Calculated lattice parameter a and density for crystals of space group P4mm that contain phosphorus

For 7 crystals of space group P4mm that contain phosphorus I computed the lattice parameter a and density with r2SCAN in GPAW 26.7.0, and the results are collected in the table below. The mean atomic mass in the table is not a calculated result but follows directly from the formula.

| crystal | mean atomic mass (u) | a (Å) | density (g/cm³) |
|---|---|---|---|
| Ru4BiP | 107.37 | 3.868 | 11.2 |
| YCd2PC | 71.34 | 4.178 | 5.9 |
| Ba2VPN4 | 51.58 | 3.984 | 5.6 |
| BaCd2AsP | 93.61 | 4.504 | 5.2 |
| YMg2PC | 36.10 | 4.129 | 3.3 |
| BaCa2AsP | 64.68 | 5.031 | 2.9 |
| Ca2LaSiP | 55.62 | 4.865 | 2.8 |

BaCa2AsP has the largest lattice parameter a in the table at 5.031 Å, while Ru4BiP has the smallest at 3.868 Å. On the whole, a larger lattice parameter a goes along with a lower density in this set. This does not hold for YCd2PC and Ba2VPN4: the lattice parameter a of YCd2PC is larger (4.178 Å compared with 3.984 Å), but its density is higher, 5.9 g/cm³ against 5.6 g/cm³.